Below are 14 crystals of space group Amm2. For each, the table gives lattice parameter c and Young's modulus as calculated with Stillinger-Weber in LAMMPS 22 Jul 2025.

```
crystal,c (Å),Young's modulus (GPa)
Zn4Te3Se,12.01,69.1
Cd4TeSeS2,12.12,78.7
Zn4TeSe2S,11.48,89.6
Zn4Te2SeS,11.77,87.0
Cd3HgTeSeS2,12.21,70.5
Cd7HgTe2Se6,12.34,66.1
CdHg3SeS3,11.82,68.9
ZnCd2HgS4,11.42,84.5
ZnCd3Te3S,12.47,58.0
ZnCd3SeS3,11.58,98.2
Cd4SeS3,11.78,95.2
ZnCd3TeSe2S,11.99,75.2
Hg4TeSe2S,12.24,48.5
ZnCd3TeSe3,12.15,74.0
```

A larger lattice parameter c mostly goes with a lower Young's modulus in this table. Cd4TeSeS2 goes against this: its lattice parameter c is larger than that of CdHg3SeS3 (12.12 Å against 11.82 Å), yet its Young's modulus is higher (78.7 GPa against 68.9 GPa). The Young's modulus of ZnCd3SeS3 is 98.2 GPa, the highest here. The Young's modulus of Hg4TeSe2S is 48.5 GPa, the lowest here.